Calculated elastic constant C44, shear modulus, elastic constant C33 and formation energy for crystals that contain calcium

Using SevenNet 0.13.0 with SevenNet-0+D3(BJ), we calculated the elastic constant C44, shear modulus, elastic constant C33 and formation energy for 7 crystals that contain calcium. The table shows what came out.

| crystal | structure | C44 (GPa) | shear modulus (GPa) | C33 (GPa) | formation energy (eV/atom) |
|---|---|---|---|---|---|
| CaZrI2O2 | P4mm | 14.1 | 24 | 26 | -2.6101 |
| CaWS4 | I4_1/a | 10.1 | 11 | 47 | -1.0598 |
| Ca4SbAsO | I4mm | 19.1 | 23 | 69 | -1.7662 |
| CaInAs | P3m1 | 22.4 | 18 | 69 | -0.6803 |
| Ca2NCl | P-3m1 | 16.6 | 29 | 127 | -1.7329 |
| Ca2HN | P-3m1 | 19.7 | 31 | 99 | -0.8838 |
| Ca2NF | P-3m1 | 6.7 | 22 | 169 | -2.1180 |

Of the crystals in the table, CaInAs has the highest formation energy, at -0.6803 eV/atom, and CaZrI2O2 has the lowest formation energy, at -2.6101 eV/atom. Crystals with a higher elastic constant C44 mostly have a higher formation energy as well. The tendency does not hold everywhere. Compare Ca4SbAsO and CaWS4: the elastic constant C44 is 19.1 GPa for Ca4SbAsO and 10.1 GPa for CaWS4, while the formation energy is -1.7662 eV/atom for Ca4SbAsO and -1.0598 eV/atom for CaWS4, so the formation energy of Ca4SbAsO is lower.